# Reading a table of band gap, density and mean nearest-neighbour distance for crystals that contain hafnium

Each row of the table is one of 14 crystals that contain hafnium, and the columns give the band gap, density and mean nearest-neighbour distance. These values were obtained by calculation with r2SCAN+rVV10 in the unnamed code.

| crystal | band gap (eV) | density (g/cm³) | mean nearest-neighbour distance (Å) |
|---|---|---|---|
| HfAu3 (R-3m) | 0.0 | 17.7 | 2.836 |
| HfPdTe4 (P2/m) | 0.0 | 7.7 | 2.768 |
| ZrHfSi2SeS (P4mm) | 0.0 | 6.9 | 2.629 |
| HfSn3Se2S6 (C2/m) | 0.8 | 5.1 | 2.583 |
| Hf2InN (P6_3/mmc) | 0.0 | 12.2 | 2.446 |
| CaHf2PbO6 (P4/mmm) | 3.5 | 8.5 | 2.207 |
| HfSiSnC (R3m) | 0.0 | 8.2 | 2.206 |
| Hf3Si4Ge4C3 (R3m) | 0.0 | 6.9 | 2.180 |
| SrHf2PbO6 (Imm2) | 3.9 | 9.1 | 2.167 |
| SrHfTiPbO6 (Pmmm) | 2.7 | 7.9 | 2.142 |
| HfNb3O8 (Cmmm) | 0.0 | 6.8 | 2.027 |
| HfTi2GeO8 (Pmm2) | 2.8 | 6.0 | 1.887 |
| Hf2SiGeO8 (I-4) | 5.2 | 8.1 | 1.778 |
| ThHfSi2O8 (I-4m2) | 5.2 | 6.8 | 1.735 |

The largest mean nearest-neighbour distance belongs to HfAu3 (2.836 Å), the smallest to ThHfSi2O8 (1.735 Å). A crystal with a larger band gap will, more often than not, have a smaller mean nearest-neighbour distance. Not every pair follows this rule. CaHf2PbO6 has a larger band gap than HfNb3O8 (3.5 eV against 0.0 eV), yet its mean nearest-neighbour distance is larger: 2.207 Å against 2.027 Å. We can also point to HfSn3Se2S6 and Hf3Si4Ge4C3 as an exception. The values of band gap are 0.8 eV and 0.0 eV, so HfSn3Se2S6 has the larger band gap. Its mean nearest-neighbour distance, though, is larger than that of Hf3Si4Ge4C3, with 2.583 Å against 2.180 Å.